# Volume per atom, minimum optical phonon frequency and density of states near the Fermi level for a set of elemental crystals

This table summarizes calculated values of volume per atom, minimum optical phonon frequency and density of states near the Fermi level for 7 elemental crystals. Each value comes from RPBE, as implemented in SIESTA 5.4.2.

```
crystal  volume per atom (Å³)  min. optical phonon at Γ (cm⁻¹)  DOS within 0.2 eV of the Fermi level (states/eV per atom)
Al                     16.775                            132.4                                                      0.430
Li                     20.586                            133.1                                                      0.491
Ru                     14.002                            186.6                                                      0.839
Zr                     24.020                             75.5                                                      1.023
Ti                     17.984                            122.7                                                      1.106
Ir                     14.791                            106.5                                                      1.261
Pd                     15.800                             68.0                                                      2.505
```

Crystals with a higher density of states near the Fermi level tend to have a lower minimum optical phonon frequency. Not every pair follows this pattern. Although Ru has a higher density of states near the Fermi level than Al, 0.839 states/eV per atom versus 0.430 states/eV per atom, its minimum optical phonon frequency of 186.6 cm⁻¹ is higher than that of Al, which is 132.4 cm⁻¹. As a rule, RPBE slightly overestimates volumes, which makes the resulting densities slightly too low.